# Crystals of two elements: effective hole mass and band gap

The values in the table are not measured but calculated: effective hole mass and band gap for 6 crystals of two elements, obtained with PBE in VASP. Keep in mind that the mean atomic mass needs no calculation of this kind, since the formula alone fixes it.

```json
[
  {"crystal": "RuS2", "structure": "Pa-3", "mean atomic mass (u)": 55, "hole mass (mₑ)": 0.95, "band gap (eV)": 0.605},
  {"crystal": "K2Se5", "structure": "P2_12_12_1", "mean atomic mass (u)": 68, "hole mass (mₑ)": 1.55, "band gap (eV)": 1.001},
  {"crystal": "Cs2Se5", "structure": "P2_12_12_1", "mean atomic mass (u)": 94, "hole mass (mₑ)": 2.07, "band gap (eV)": 1.100},
  {"crystal": "Si7C", "structure": "I-42m", "mean atomic mass (u)": 26, "hole mass (mₑ)": 0.29, "band gap (eV)": 0.380},
  {"crystal": "Rb2Se5", "structure": "P2_12_12_1", "mean atomic mass (u)": 81, "hole mass (mₑ)": 1.47, "band gap (eV)": 1.054},
  {"crystal": "CsO", "structure": "Immm", "mean atomic mass (u)": 74, "hole mass (mₑ)": 1.83, "band gap (eV)": 1.664}
]
```

The effective hole mass ranges from 0.29 mₑ for Si7C up to 2.07 mₑ for Cs2Se5. As a rule, the band gap and the effective hole mass rise together here, although the rule need not hold for every pair. Not every pair follows this. Although Rb2Se5 has a larger band gap than K2Se5 (1.054 eV against 1.001 eV), its effective hole mass is smaller (1.47 mₑ against 1.55 mₑ).